### Table: density and minimum optical phonon frequency of crystals of space group P4/mmm

The table below gives the density and minimum optical phonon frequency of 9 crystals of space group P4/mmm, all calculated with PBE in CP2K 2026.2.

```
crystal   density (g/cm³)  min. optical phonon at Γ (cm⁻¹)
K2CaIN              2.728                              −63
ZrAlC2              5.049                               88
LaTiSeO2            5.944                             −157
Al2CoNi             6.010                              186
ZnCdO2              7.143                             −134
TiPbTeO2            7.215                             −449
TiGa2Ag             7.471                             −143
ZnNi                8.491                              212
LaPt2Sn            12.091                              −31
```

LaPt2Sn has the highest density in the table, at 12.091 g/cm³, and K2CaIN the lowest, at 2.728 g/cm³. Comparing density with minimum optical phonon frequency across these crystals, I find no recognisable pattern.

If you spot a minus sign among the phonon frequencies, that mode is imaginary, and it shows the structure is unstable in the form we've modelled.